## Formation energy and lattice parameter a of crystals of space group Pmn2_1 that contain silicon

For each of 15 crystals of space group Pmn2_1 that contain silicon, the formation energy and lattice parameter a were calculated using PBE as implemented in Quantum ESPRESSO, and the results are collected in the following table.

| crystal | formation energy (eV/atom) | a (Å) |
|---|---|---|
| NiMoSi2 | -0.322 | 4.162 |
| HfPtSi2 | -0.613 | 4.109 |
| ZrPtSi2 | -0.710 | 4.097 |
| TaNiSi2 | -0.323 | 4.074 |
| TiMoSi2 | -0.518 | 3.964 |
| TiNiSiGe | -0.401 | 3.874 |
| V2CoRuSi2 | -0.510 | 3.681 |
| Ti2CoNiSi2 | -0.814 | 3.669 |
| TiPtSiGe | -0.539 | 3.620 |
| PdPtSiGe | -0.528 | 3.607 |
| CoAuSi2 | -0.108 | 3.525 |
| Pd2SiGe | -0.486 | 3.461 |
| Ni2SiGe | -0.395 | 3.399 |
| CoNiSiGe | -0.367 | 3.259 |
| TiSiO4 | -2.770 | 2.827 |

The lattice parameter a ranges from 2.827 Å for TiSiO4 to 4.162 Å for NiMoSi2. The lattice parameter a and the formation energy do not appear to be correlated in any obvious way for these crystals.